The following table gives calculated values for the maximum gap near the Fermi level and outward shift of the neighbours of 13 point defects in crystals that contain nitrogen. The calculations were carried out in VASP 6.6.1 with PBE.

| crystal | crystal structure | defect | max. gap near the Fermi level (eV) | mean outward shift of neighbours (Å) |
|---|---|---|---|---|
| GaAlN2 | P3m1 | Ga-on-Al antisite, cell of 36 atoms | 2.64 | 0.054 |
| Si3N4 | Fd-3m | Si vacancy (4-fold site), cell of 27 atoms | 2.05 | 0.316 |
| GaAl3N4 | R-3m | N vacancy (next to 6 Al), cell of 31 atoms | 1.72 | 0.012 |
| Si3Ge3N8 | R-3m | Si-on-Ge antisite, cell of 28 atoms | 1.71 | -0.065 |
| Si3GeSn2N8 | C2 | Ge-on-Si antisite (site 1 of 2), cell of 28 atoms | 1.63 | 0.097 |
| Ga5InN6 | Pm | N vacancy (site 5 of 6), cell of 23 atoms | 1.51 | -0.072 |
| AlGa6InN8 | Cm | Al-on-Ga antisite (site 6 of 6), cell of 32 atoms | 1.36 | -0.051 |
| Ga3InN4 | P3m1 | N vacancy (site 2 of 4), cell of 31 atoms | 1.02 | -0.031 |
| AlGa4InN6 | P3m1 | N vacancy (site 5 of 6), cell of 35 atoms | 0.78 | 0.029 |
| ZnSiN2 | P3m1 | Zn vacancy, cell of 35 atoms | 0.77 | 0.003 |
| GaIn3N4 | Pm | N vacancy (site 3 of 8), cell of 31 atoms | 0.53 | 0.069 |
| Hf3Ge3N8 | Imm2 | Ge-on-Hf antisite (4-fold site), cell of 28 atoms | 0.40 | -0.080 |
| Sc3InN4 | Pm-3m | N vacancy (next to 6 Sc), cell of 31 atoms | 0.23 | 0.084 |

Knowing the maximum gap near the Fermi level of a crystal in this table does not allow a reliable guess at its outward shift of the neighbours. Of the crystals in the table, the Ga-on-Al antisite in GaAlN2 has the largest maximum gap near the Fermi level, 2.64 eV, and the N vacancy in Sc3InN4 has the smallest, 0.23 eV.